## Crystals that contain arsenic: calculated Poisson's ratio, elastic constant C11 and shear modulus

Here we compare 15 crystals that contain arsenic in terms of their Poisson's ratio, elastic constant C11 and shear modulus. The values were computed with PET-OMat-S, using UPET.

```
crystal,Poisson's ratio,C11 (GPa),shear modulus (GPa)
IrAs3 (Im-3),0.24,224.48,75
MgMn6Al3As3 (P-6m2),0.23,234.67,71
HfAs (rock salt),0.32,301.62,50
Al7As5P2 (R3m),0.26,133.73,41
Al4CdAs4S (R3m),0.27,115.46,35
Ga6Sb3As2P (P3m1),0.25,96.43,32
Ga2InAs3 (P3m1),0.26,99.24,31
FeRhBiAs (P3m1),0.32,94.16,29
MgSiAs2 (I-42d),0.28,91.97,29
In4As3P (I-42m),0.27,74.60,28
ZnInAsTe (R3m),0.28,81.36,23
Ga2In2Sb3As (R3m),0.27,76.47,23
NiAgAsI (R3m),0.39,76.10,13
VInAsN (R3m),0.40,72.70,9
CuAsTe2 (P-4m2),0.42,79.42,6
```

The Poisson's ratio spans a range from 0.23 for MgMn6Al3As3 to 0.42 for CuAsTe2. The Poisson's ratio and the shear modulus broadly run against each other: where the Poisson's ratio is higher, the shear modulus is usually lower. The tendency breaks down for HfAs and In4As3P: HfAs has the higher Poisson's ratio of the two (0.32 against 0.27), yet its shear modulus (50 GPa) is higher than that of In4As3P (28 GPa).